### Crystals of space group R3m: density, band gap and volume per atom

For 8 crystals of space group R3m, the density, band gap and volume per atom given below were obtained from rev-vdW-DF2 calculations carried out in Quantum ESPRESSO.

| crystal | density (g/cm³) | band gap (eV) | volume per atom (Å³) |
|---|---|---|---|
| ScBN2 | 3.491 | 2.5 | 10.0 |
| BSbN2 | 6.159 | 0.0 | 10.8 |
| Ta3NbS8 | 6.373 | 0.0 | 19.4 |
| ScSbSe3 | 5.256 | 0.9 | 25.5 |
| SiPbP2 | 4.682 | 0.2 | 26.4 |
| AlBN2 | 3.280 | 3.2 | 8.3 |
| ScGaGe2Te5 | 5.875 | 0.0 | 28.2 |
| ZrSi4Ge4C | 4.280 | 0.0 | 19.6 |

For the crystals that contain boron, 3 in number, the band gap averages 1.9 eV. The others average 0.2 eV. A larger band gap is, for most entries, accompanied by a lower density. This does not apply to every pair. ScSbSe3 has a larger band gap than ZrSi4Ge4C (0.9 eV and 0.0 eV) and nevertheless a higher density (5.256 g/cm³ and 4.280 g/cm³).